## Computed elastic constant C11, elastic constant C33, mean nearest-neighbour distance and maximum zone-centre phonon frequency without LO shift across crystals that contain gold

Below are the elastic constant C11, elastic constant C33, mean nearest-neighbour distance and maximum zone-centre phonon frequency without LO shift of 11 crystals that contain gold. All values come from PET-OMat-S calculations run in UPET.

```
crystal               C11 (GPa)  C33 (GPa)  mean nearest-neighbour distance (Å)  max. phonon at Γ, no LO shift (cm⁻¹)
AgAuPb6 (R-3m)            58.54         47                               3.2153                                    79
Cd3Ag2Au3Pd4 (P-3m1)     173.93        189                               2.7989                                   156
CuAuPd2Sn2 (P-3m1)       138.46        176                               2.7527                                   156
GaAuO2 (R-3m)            222.78        403                               2.0480                                   625
InNi2Au2 (P3m1)          127.78        150                               2.6666                                   240
CrAuS2 (P-3m1)           117.21        118                               2.5239                                   266
Au3Sn (I4/mmm)           105.31        121                               3.0181                                   110
MgAu2C2 (P-3m1)          155.45        141                               2.2824                                   307
LiAu2 (CdI2 type)        140.20        117                               2.6952                                   402
Li4InAuGe2 (R-3m)         84.36         90                               2.6834                                   347
In3Au2Sb (R3m)            66.33         62                               2.9010                                   116
```

In general, the mean nearest-neighbour distance is smaller where the maximum zone-centre phonon frequency without LO shift is higher, with some exceptions. The trend does not hold for LiAu2 and CrAuS2. Although LiAu2 has the higher maximum zone-centre phonon frequency without LO shift (402 cm⁻¹ against 266 cm⁻¹), its mean nearest-neighbour distance is larger: 2.6952 Å against 2.5239 Å. Ranked by maximum zone-centre phonon frequency without LO shift, GaAuO2 stands at the top with 625 cm⁻¹ and AgAuPb6 at the bottom with 79 cm⁻¹.